The table lists the electron affinity, ionisation energy and minimum direct gap of 18 films with (001) faces, calculated with rSCAN in VASP. Before the calculations reported here, each structure was relaxed using r2SCAN.

<table>
<tr><th>crystal</th><th>crystal structure</th><th>film</th><th>electron affinity (eV)</th><th>ionisation energy (eV)</th><th>minimum direct gap (eV)</th></tr>
<tr><td>CsRb2I3(001)</td><td>–</td><td>12 Å, Rb at the surface</td><td>1.66</td><td>5.862</td><td>4.264</td></tr>
<tr><td>NaH(001)</td><td>rock salt</td><td>21.5 Å</td><td>0.79</td><td>4.472</td><td>4.177</td></tr>
<tr><td>LiScO2(001)</td><td>P4_12_12</td><td>8.2 Å</td><td>1.44</td><td>5.304</td><td>3.886</td></tr>
<tr><td>CsAg2I3(001)</td><td>–</td><td>12 Å, Ag at the surface</td><td>5.50</td><td>6.723</td><td>1.265</td></tr>
<tr><td>CsK2I3(001)</td><td>–</td><td>12 Å, K at the surface</td><td>1.90</td><td>5.965</td><td>4.132</td></tr>
<tr><td>BaWO4(001)</td><td>I4_1/a</td><td>12.5 Å</td><td>2.29</td><td>7.277</td><td>4.985</td></tr>
<tr><td>AgReO4(001)</td><td>I4_1/a</td><td>11.6 Å</td><td>5.22</td><td>7.425</td><td>2.374</td></tr>
<tr><td>CdCl2(001)</td><td>Pnnm</td><td>5.8 Å</td><td>4.61</td><td>7.661</td><td>3.165</td></tr>
<tr><td>GeO2(001)</td><td>P4_12_12</td><td>9.0 Å</td><td>5.66</td><td>8.396</td><td>2.740</td></tr>
<tr><td>Li4HN(001)</td><td>I4_1/a</td><td>12.3 Å</td><td>1.37</td><td>2.539</td><td>1.359</td></tr>
<tr><td>InCl(001)</td><td>Cmcm</td><td>9.0 Å</td><td>3.30</td><td>5.453</td><td>2.269</td></tr>
<tr><td>CaCl2(001)</td><td>Pnnm</td><td>10.3 Å</td><td>1.46</td><td>7.129</td><td>5.724</td></tr>
<tr><td>MgHf2O5(001)</td><td>Cmcm</td><td>10.4 Å</td><td>1.58</td><td>5.709</td><td>4.333</td></tr>
<tr><td>SrH2(001)</td><td>Pnma</td><td>7.2 Å</td><td>1.23</td><td>4.741</td><td>3.513</td></tr>
<tr><td>KHgSe(001)</td><td>C2/m</td><td>21.7 Å</td><td>2.47</td><td>3.472</td><td>1.119</td></tr>
<tr><td>MgO(001)</td><td>rock salt</td><td>10.5 Å</td><td>1.27</td><td>5.536</td><td>4.268</td></tr>
<tr><td>Ag2CO3(001)</td><td>P2_1/m</td><td>14.8 Å</td><td>5.45</td><td>6.555</td><td>1.162</td></tr>
<tr><td>CsI(001)</td><td>–</td><td>12 Å, Cs at the surface</td><td>1.29</td><td>5.708</td><td>4.415</td></tr>
</table>

The table shows a broad positive relation between electron affinity and ionisation energy: a larger electron affinity usually accompanies a higher ionisation energy. Counter to this, InCl(001) combines a larger electron affinity than CaCl2(001) (3.30 eV against 1.46 eV) with a lower ionisation energy (5.453 eV against 7.129 eV).